# Band gap and mean nearest-neighbour distance of single layers that contain tellurium, calculated values

The table below lists the band gap and mean nearest-neighbour distance of 9 single layers that contain tellurium. I calculated all values with r2SCAN in the unnamed code.

\begin{tabular}{lrr}
\hline
crystal & band gap (eV) & mean nearest-neighbour distance (Å) \\
\hline
BiSbTe3 & 0.982 & 3.0620 \\
Bi2Sb2Te4SeS & 0.980 & 2.9114 \\
Bi2Sb2Te3Se2S & 0.879 & 2.8537 \\
HfTe2I2 & 1.406 & 2.8435 \\
BiSbTeS2 & 1.414 & 2.8088 \\
AlGaIn10Te12 & 1.787 & 2.7642 \\
MoTe4Br & 1.273 & 2.7567 \\
HfTiSi2Te8 & 0.829 & 2.6664 \\
Zr4TeSe3S4 & 0.606 & 2.6250 \\
\hline
\end{tabular}

The mean nearest-neighbour distance is largest for BiSbTe3, with 3.0620 Å, and smallest for Zr4TeSe3S4, with 2.6250 Å. The mean nearest-neighbour distance and the band gap do not appear to be related in any clear way here. For AlGaIn10Te12 the mean nearest-neighbour distance is 2.7642 Å, for MoTe4Br it is 2.7567 Å, nearly the same value. The band gap, in contrast, is 1.787 eV for AlGaIn10Te12 and 1.273 eV for MoTe4Br.